### Density, shear modulus and minimum optical phonon frequency computed for crystals that contain niobium

The table below lists the density, shear modulus and minimum optical phonon frequency of 8 crystals that contain niobium, calculated with MACE-MPA-0 in MACE 0.3.16. The mean atomic mass follows from the formula alone and is not computed.

| crystal | structure | density (g/cm³) | shear modulus (GPa) | mean atomic mass (u) | min. optical phonon at Γ (cm⁻¹) |
|---|---|---|---|---|---|
| YNbGe2O8 | I-4 | 5.709 | 70 | 37.9 | 143.08 |
| NaLiNbSbS6 | R3 | 2.953 | 11 | 43.7 | 58.81 |
| HfTi3Nb2N6 | P3m1 | 7.888 | 131 | 49.3 | 73.82 |
| TaNb4C2N3 | P-6m2 | 9.131 | 123 | 61.9 | 65.26 |
| ZrNbSi2Ge2 | C2 | 6.529 | 102 | 64.3 | 118.91 |
| Nb3WC2N2 | Pm | 9.728 | 122 | 64.3 | 130.79 |
| TaNb7P8 | P2/m | 6.859 | 59 | 67.4 | −108.48 |
| TaNb2CN2 | P-6m2 | 10.159 | 116 | 67.8 | 96.25 |

Plotting the shear modulus against the minimum optical phonon frequency for these entries gives no recognizable trend. In the table, a negative phonon frequency denotes an imaginary frequency. Its presence shows that the structure is not stable in this form.